Table of maximum zone-centre phonon frequency without LO shift and formation energy for crystals of two elements

Calculations with PET-OMat-S in UPET yield the maximum zone-centre phonon frequency without LO shift and formation energy for 13 crystals of two elements. These values make up the table.

```
crystal	max. phonon at Γ, no LO shift (cm⁻¹)	formation energy (eV/atom)
CoRu4 (R-3m)	232	0.16
AlPb2 (I4/mmm)	167	0.16
FeW3 (R-3m)	229	0.16
Fe7Sn4 (P-6m2)	257	0.15
Mn5Mo3 (P4/mmm)	252	0.10
Fe5Ni2 (C2/m)	303	0.04
Co2Mo (P6_3/mmc)	391	0.02
WMo7 (P2/m)	254	0.00
HfC (P3m1)	945	-0.01
PdPt3 (Pmmm)	192	-0.03
Al3Cu (I4/mmm)	329	-0.03
Au5Pd3 (P4mm)	185	-0.07
Ga2Co (P4/mmm)	231	-0.22
```

The maximum zone-centre phonon frequency without LO shift ranges from 167 cm⁻¹ for AlPb2 to 945 cm⁻¹ for HfC. Within this set, knowing the maximum zone-centre phonon frequency without LO shift of a crystal says little about its formation energy.